Calculated defect formation energy and maximum gap near the Fermi level for point defects in crystals that contain indium

The data cover 9 point defects in crystals that contain indium. For each one the table gives the defect formation energy and maximum gap near the Fermi level. We calculated them with r2SCAN+D3(BJ)-ATM, using the unnamed plane-wave code.

| crystal | crystal structure | defect | defect formation energy (eV) | max. gap near the Fermi level (eV) |
|---|---|---|---|---|
| Sc2AlInO6 | R3 | In vacancy, cell of 39 atoms | 8.3 | 3.73 |
| ScInSiGeO7 | P1 | Li interstitial, cell of 34 atoms | 0.1 | 3.68 |
| AlGa2InO6 | R3 | O vacancy (site 1 of 2), cell of 39 atoms | 4.6 | 2.63 |
| ScInCdO4 | R3m | Sc-on-Cd antisite, cell of 49 atoms | -5.4 | 2.02 |
| AlGaInSb3 | Imm2 | In-on-Ga antisite, cell of 30 atoms | 0.0 | 0.77 |
| In2CuAgS4 | P-4m2 | In vacancy, cell of 31 atoms | 3.9 | 0.67 |
| Al2InP3 | P3m1 | P vacancy (next to 1 Al and 3 In), −2.4% biaxial strain in the (0001) plane, cell of 23 atoms | 2.2 | 0.66 |
| Ga3InSeS3 | P3m1 | Se vacancy, cell of 31 atoms | 3.0 | 0.49 |
| AlIn5As6 | Cm | Al interstitial, cell of 37 atoms | 3.3 | 0.22 |

Knowing the maximum gap near the Fermi level of a crystal here does not help predict its defect formation energy. Of the crystals listed, 5 contain aluminium. On average their defect formation energy is 3.7 eV. The other crystals average 0.4 eV.

The defects listed have no charge. Their energies use the pure elements as the source and sink of atoms.